This table holds minimum optical phonon frequency and maximum zone-centre phonon frequency without LO shift of 8 crystals of space group P6_3/mmc. Each value is a PET-OMat-S result from UPET 0.3.1.

| crystal | min. optical phonon at Γ (cm⁻¹) | max. phonon at Γ, no LO shift (cm⁻¹) |
|---|---|---|
| SrAuAs | 48 | 150 |
| CaCuSb | 29 | 207 |
| Pd | 52 | 209 |
| CaCuP | 98 | 286 |
| MoP | 117 | 450 |
| WMo2N3 | 74 | 568 |
| ScAl3C3 | 67 | 767 |
| Be3GeC2 | -279 | 806 |

In this table, maximum zone-centre phonon frequency without LO shift and minimum optical phonon frequency show no clear relation. Of all entries, MoP shows the highest minimum optical phonon frequency (117 cm⁻¹) and Be3GeC2 the lowest (-279 cm⁻¹).

Phonon frequencies below zero in the table are imaginary ones. Their presence means that this form of the structure is not stable.